**Results for crystals of space group P-6m2: Drude plasma energy, Fermi velocity, basal-plane product of resistivity and mean free path and net spin moment per atom**

The table lists Drude plasma energy, Fermi velocity, basal-plane product of resistivity and mean free path and net spin moment per atom for 7 crystals of space group P-6m2, all calculated with PBEsol in VASP 6.6.1.

```
crystal  Drude plasma energy (eV)  mean Fermi velocity (×10⁵ m/s)  basal-plane product of resistivity and mean free path (×10⁻¹⁶ Ω m²)  net moment per atom (μB)
Co3Pd                         5.9                           3.013                                                                6.698                      1.33
FeCo2Pt                       5.3                           2.625                                                                7.045                      1.54
AlCo3                         5.0                           3.087                                                                7.400                      0.97
Co2NiIr                       5.6                           2.634                                                                6.085                      1.11
FeCo2Pd                       5.3                           2.415                                                                7.587                      1.54
Co2NiRu                       5.6                           2.873                                                                5.677                      0.81
FeNiPt2                       5.8                           3.052                                                                5.439                      1.03
```

A tendency showed between Fermi velocity and net spin moment per atom: as one rose, the other mostly fell. The comparison of FeNiPt2 with Co2NiRu ran the other way. With 3.052 ×10⁵ m/s against 2.873 ×10⁵ m/s, FeNiPt2 had the higher Fermi velocity, yet its net spin moment per atom of 1.03 μB was larger than the 0.81 μB of Co2NiRu. A similar Fermi velocity (2.625 ×10⁵ m/s for FeCo2Pt, 2.634 ×10⁵ m/s for Co2NiIr) did not mean a similar net spin moment per atom, which came out as 1.54 μB and 1.11 μB. Of the crystals listed, 3 contain nickel. Their mean net spin moment per atom was 0.98 μB, that of the others 1.34 μB.